## Calculated mean nearest-neighbour distance and density for crystals that contain indium

18 crystals that contain indium were calculated with PET-OMAD-S in UPET. The table gives their mean nearest-neighbour distance and density. The column of mean atomic mass was taken from the formulas, not computed.

| crystal | mean nearest-neighbour distance (Å) | mean atomic mass (u) | density (g/cm³) |
|---|---|---|---|
| GaIn3As2P2 (Pmm2) | 2.49 | 78.2 | 5.124 |
| GaIn7N8 (P3m1) | 2.12 | 61.6 | 6.810 |
| Al3In2As3P2 (Cm) | 2.43 | 59.7 | 4.172 |
| Ti3In (Cu3Au type) | 2.91 | 64.6 | 6.169 |
| Y3Sc2InAs6 (P3m1) | 2.79 | 76.7 | 5.720 |
| AlIn2Sb2As (Imm2) | 2.66 | 95.8 | 5.235 |
| In4As3P (Amm2) | 2.59 | 89.4 | 5.392 |
| AlInO3 (R3c) | 1.93 | 38.0 | 6.169 |
| Ga3In2As3N2 (Imm2) | 2.28 | 69.2 | 5.917 |
| GaIn3P4 (R3m) | 2.47 | 67.3 | 4.637 |
| Al2InBSb2As2 (Amm2) | 2.39 | 71.6 | 4.912 |
| Al4GaInP6 (C222) | 2.38 | 39.9 | 3.131 |
| AlIn2AsP2 (I-4m2) | 2.48 | 65.6 | 4.453 |
| Cs2InAuCl6 (P4/mmm) | 2.74 | 79.0 | 4.623 |
| InSi (wurtzite) | 2.56 | 71.5 | 4.486 |
| Li2Ga2InAs (P3m1) | 2.70 | 57.2 | 4.963 |
| Cs2LiInI6 (P4/mmm) | 3.09 | 114.9 | 4.642 |
| GaInSe2 (R-3m) | 2.82 | 85.6 | 6.316 |

No clear relation between mean atomic mass and density appears in this table. The mean atomic mass barely differs between Ti3In (64.6 u) and AlIn2AsP2 (65.6 u). The density does: 6.169 g/cm³ against 4.453 g/cm³. The 6 crystals that contain phosphorus have a mean density of 4.485 g/cm³, the others one of 5.497 g/cm³. Of all entries, GaIn7N8 reaches the highest density (6.810 g/cm³), while Al4GaInP6 has the lowest (3.131 g/cm³).